Listed below are 8 germanium-doped crystals with their change in volume per atom, distance to the site's neighbours and substitution energy, calculated in VASP 6.6.1 at the PBEsol level.

\begin{tabular}{lrrrrr}
\hline
crystal & crystal structure & defect & change in volume (\%) & mean distance to neighbours (Å) & substitution energy (eV) \\
\hline
K2Sn2O3 & I2\_13 & Ge-doped, cell of 28 atoms & -1.240 & 1.8838 & -0.077 \\
NbAl3 & I4/mmm & Ge-doped, cell of 36 atoms & -0.177 & 2.8234 & 0.445 \\
Ga2AsP & R3m & Ge-doped, cell of 32 atoms & 0.067 & 2.4106 & 1.112 \\
Ti3AlCo4 & Im-3m & Ge-doped, cell of 32 atoms & 0.082 & 2.5033 & 0.579 \\
Al2InN3 & P3m1 & Ge-doped, cell of 36 atoms & 0.231 & 1.9116 & 2.935 \\
Al2In4SbAs5 & Cm & Ge-doped, cell of 24 atoms & 0.910 & 2.5794 & 1.254 \\
ZrTiCN & R3m & Ge-doped, cell of 32 atoms & 3.562 & 2.4249 & 3.249 \\
Ga6PN5 & P3m1 & Ge-doped, cell of 36 atoms & 3.975 & 2.2767 & 3.648 \\
\hline
\end{tabular}

The change in volume per atom is largest for Ge-doped Ga6PN5, at 3.975 %, and smallest for Ge-doped K2Sn2O3, at -1.240 %. As a tendency, the crystals with the higher substitution energies also have the larger changes in volume per atom.

The tendency does not hold for Ge-doped Ga2AsP compared with Ge-doped Ti3AlCo4. Although the substitution energy of Ge-doped Ga2AsP is higher, at 1.112 eV against 0.579 eV, its change in volume per atom of 0.067 % is smaller than the 0.082 % of Ge-doped Ti3AlCo4. Splitting the table gives 3 crystals that contain nitrogen, with a mean change in volume per atom of 2.589 %. The other crystals average -0.072 %. The energies listed are for neutral defects, taking the pure elements as the source and sink of atoms.